Computed substitution energy, change in volume per atom and distance to the site's neighbours of point defects in crystals that contain copper

This table gives calculated values of the substitution energy, change in volume per atom and distance to the site's neighbours for 9 point defects in crystals that contain copper. All values come from MACE-MPA-0 calculations run in MACE 0.3.16.

\begin{tabular}{lrrrrr}
\hline
crystal & crystal structure & defect & substitution energy (eV) & change in volume (\%) & mean distance to neighbours (Å) \\
\hline
Cu3AsS4 & I-42m & N-doped, cell of 32 atoms & 1.673 & -3.5 & 1.9149 \\
Cu2ZnSnSe4 & I-42m & Hf-doped, cell of 40 atoms & -1.805 & -0.3 & 2.5556 \\
Cu5Au2Pd & P4/mmm & Ag-doped, cell of 32 atoms & 0.346 & -0.1 & 2.7234 \\
AlGaCu2O4 & P-3m1 & Zn-doped, −1.2\% biaxial strain in the (0001) plane, cell of 32 atoms & 4.914 & 0.2 & 2.0368 \\
Ti4Cu2O & F-43m & Li-doped, cell of 28 atoms & 0.821 & 0.3 & 2.4899 \\
Sr2CuO4 & I4/mmm & N-doped, cell of 35 atoms & 4.237 & 0.5 & 1.8320 \\
KY2CuS4 & Cmcm & Pd-doped, cell of 32 atoms & 0.418 & 0.8 & 2.4701 \\
NiCuPd4Sn2 & Pmmm & Zn-doped, cell of 32 atoms & -0.044 & 1.1 & 2.7915 \\
CuCSN & P6\_3mc & Se-doped, cell of 32 atoms & 1.961 & 3.9 & 1.7102 \\
\hline
\end{tabular}

The largest distance to the site's neighbours in the table belongs to Zn-doped NiCuPd4Sn2 and the smallest distance to the site's neighbours to Se-doped CuCSN. Crystals with a larger distance to the site's neighbours tend to have a lower substitution energy. Not every pair fits. Take Zn-doped AlGaCu2O4 (distance to the site's neighbours 2.0368 Å, substitution energy 4.914 eV) and Se-doped CuCSN (distance to the site's neighbours 1.7102 Å, substitution energy 1.961 eV): Zn-doped AlGaCu2O4 has the larger distance to the site's neighbours, yet its substitution energy is higher. On average, the distance to the site's neighbours is 2.0317 Å for the 3 crystals that contain sulfur. For the remaining crystals it is 2.4049 Å.